Crystals that contain copper: volume per atom, density and formation energy

The table below lists the volume per atom, density and formation energy of 9 crystals that contain copper. All values were calculated with PET-OMat-S in UPET.

```
crystal     structure  volume per atom (Å³)  density (g/cm³)  formation energy (eV/atom)
Zn4CuRe3        Im-3m                 14.01             13.1                       0.449
NiCu5            R-3m                 13.86              7.5                       0.413
Cu2Ir          I4/mmm                 12.86             13.7                       0.145
Cu7Ir          P4/mmm                 12.22             10.8                       0.054
Ta4Co6CuAg         Cm                 13.46             12.8                      -0.007
Cu4AgPt            Cm                 13.52             11.4                      -0.019
La2Ni5Cu5        Amm2                 14.85              8.3                      -0.259
Al12CuPt3       Im-3m                 15.08              6.7                      -0.363
ScCuTe2          P3m1                 26.29              5.7                      -0.757
```

On the whole, the volume per atom tends to be smaller where the density is higher. Zn4CuRe3 and Cu7Ir go against this tendency. Zn4CuRe3 has the higher density of the two (13.1 g/cm³ against 10.8 g/cm³), but its volume per atom (14.01 Å³) is larger than that of Cu7Ir (12.22 Å³). Although Zn4CuRe3 has the larger volume per atom, it is the denser of the two because its atoms are heavier on average, 110.5 u compared with 79.6 u for Cu7Ir. Density is the mean atomic mass divided by the volume per atom, so this difference in mass explains the result. The volume per atom ranges from 12.22 Å³ for Cu7Ir up to 26.29 Å³ for ScCuTe2.